Calculated longitudinal speed of sound and minimum optical phonon frequency for crystals of two elements

Here are 9 crystals of two elements with their longitudinal speed of sound and minimum optical phonon frequency. The values were calculated with PBE, using VASP 6.6.1.

```
crystal,structure,longitudinal speed of sound (km/s),min. optical phonon at Γ (cm⁻¹)
VO2,rutile,9.10,-253
MoC,WC type,8.86,518
Ni3Ge,Cu3Au type,5.80,159
Li3As,Fm-3m,5.46,180
NbW3,Fm-3m,5.15,167
InP,wurtzite,4.70,54
CuIr,P4/mmm,4.53,159
Ag3Sn,Cu3Au type,3.35,79
BaI2,fluorite,2.52,71
```

The minimum optical phonon frequency is highest for MoC (518 cm⁻¹) and lowest for VO2 (−253 cm⁻¹). The longitudinal speed of sound does not follow the minimum optical phonon frequency in any obvious way in this set. One point about the table: the negative entries are imaginary frequencies, written with a minus sign. If any are present, the structure is not stable in its current form.